## Crystals that contain lanthanum compared by density of states near the Fermi level and mean nearest-neighbour distance

We calculated the density of states near the Fermi level and mean nearest-neighbour distance of 7 crystals that contain lanthanum with PBEsol, running the calculations in VASP. The table gathers the results. Unlike the other values, the mean atomic mass is simply worked out from the formula of each crystal.

```
crystal                    mean atomic mass (u)  DOS within 0.2 eV of the Fermi level (states/eV per atom)  mean nearest-neighbour distance (Å)
La2VCrO6 (R-3)                            47.68                                                        0.6                                2.052
La3TiO6 (P-62m)                           56.06                                                        0.4                                2.118
LaAgO3 (cubic perovskite)                 58.96                                                        0.2                                2.183
LaFe2AsN (Cmcm)                           67.91                                                        0.6                                2.060
LaLuPCl (R3m)                             95.08                                                        0.4                                2.738
LaMn2Ag3 (P6/mmm)                         95.40                                                        0.8                                2.791
La4AlAgSn2 (C2/m)                        115.99                                                        0.7                                3.030
```

As a rough rule, crystals with a higher mean atomic mass also tend to have a larger mean nearest-neighbour distance. Not every pair follows this rule. LaFe2AsN has a higher mean atomic mass than La3TiO6 (67.91 u against 56.06 u), yet its mean nearest-neighbour distance is smaller: 2.060 Å against 2.118 Å.